**Calculated gap between filled and empty levels and maximum atomic spin moment of point defects in crystals that contain sulfur**

We calculated the gap between filled and empty levels and maximum atomic spin moment of 8 point defects in crystals that contain sulfur with PBE+D3(BJ) in SIESTA. The results are collected in the table below.

| crystal | crystal structure | defect | gap between filled and empty levels (eV) | max. spin moment of an atom (μB) |
|---|---|---|---|---|
| Al2SeS | P-6m2 | 12.5% P | 0.000 | 0.31 |
| HgS | P3_221 | N-doped, cell of 24 atoms | 0.613 | 0.83 |
| Sb2SeSI2 | Pmn2_1 | Si-doped, cell of 24 atoms | 0.504 | 0.42 |
| GaInS2 | P6_3mc | In vacancy, +1.5% biaxial strain in the (0001) plane, cell of 31 atoms | 0.000 | 0.23 |
| BiSBr | Pnma | Sn-doped, cell of 24 atoms | 0.120 | 0.30 |
| CsHSO4 | P2_1/c | N-doped, cell of 28 atoms | 1.016 | 0.68 |
| ZnSnS2 | – | 11.1% In, sheet | 0.112 | 0.28 |
| SnS2 | P6_3mc | N-doped, cell of 24 atoms | 0.258 | 0.79 |

As a rule of thumb for this table, the larger the maximum atomic spin moment, the larger the gap between filled and empty levels. Not every pair of crystals follows it. Compare Al2SeS with 12.5% P and ZnSnS2 with 11.1% In. Al2SeS with 12.5% P has the larger maximum atomic spin moment, 0.31 μB against 0.28 μB. Its gap between filled and empty levels, however, is smaller: 0.000 eV against 0.112 eV.